**The ionisation energy and band gap of films with (110) faces, calculated**

Listed below are 11 films with (110) faces with their ionisation energy and band gap. All values were calculated with r2SCAN, using GPAW 26.7.0.

```
crystal        crystal structure              film  ionisation energy (eV)  band gap (eV)
ScNiSb(110)         half-Heusler             4.3 Å                     3.9            0.5
SnSeS(110)                  Imma             8.0 Å                     6.0            1.0
SrCaPCl(110)              P4/mmm             9.1 Å                     3.5            1.2
Si(110)                     Ia-3   7.0 Å, H-capped                     4.8            1.4
AlN(110)               rock salt            10.0 Å                     4.7            1.6
LiMgAs(110)         half-Heusler             6.6 Å                     4.7            1.6
Cs2PtBr6(110)              Fm-3m             3.8 Å                     6.5            2.1
SiC(110)             zinc blende  12.3 Å, H-capped                     5.2            2.2
MgSe(110)            zinc blende            10.5 Å                     6.4            3.3
Na2PtH6(110)               Fm-3m             7.7 Å                     6.5            4.1
SiO2(110)                 rutile            11.9 Å                     8.3            4.9
```

On the whole, the band gap is larger where the ionisation energy is higher. One exception: SnSeS(110) has a higher ionisation energy than AlN(110), 6.0 eV against 4.7 eV, but a smaller band gap, 1.0 eV against 1.6 eV. At the top of the range in band gap stands SiO2(110), with 4.9 eV. At the bottom stands ScNiSb(110), with 0.5 eV.